Computed mean nearest-neighbour distance, lattice parameter b, lattice parameter c and density for crystals of space group C222 that contain oxygen

I computed the mean nearest-neighbour distance, lattice parameter b, lattice parameter c and density of 6 crystals of space group C222 that contain oxygen at the vdW-DF-cx level with SIESTA, and the table below summarizes the values.

```
crystal    mean nearest-neighbour distance (Å)    b (Å)  c (Å)  density (g/cm³)
Zr2HfTiO8                               2.0119  10.4306   5.59            5.484
Ti2GeO6                                 1.7802   9.5947   6.21            2.615
TiGe2O6                                 1.7657   9.7264   6.11            3.025
Si2SnO6                                 1.6723   9.3266   5.88            3.100
HfSi2O6                                 1.6689   9.8098   5.99            3.580
Si2GeO6                                 1.6465   8.9624   5.71            2.821
```

The lattice parameter b ranges from 8.9624 Å for Si2GeO6 to 10.4306 Å for Zr2HfTiO8. In general, the density is higher where the lattice parameter b is larger, though not in every case. This does not hold for Ti2GeO6 and Si2SnO6. Although the lattice parameter b of Ti2GeO6 is larger (9.5947 Å compared with 9.3266 Å), its density of 2.615 g/cm³ is lower than the 3.100 g/cm³ of Si2SnO6. I find a mean lattice parameter b of 9.9172 Å for the 3 crystals that contain titanium, and 9.3663 Å for the rest.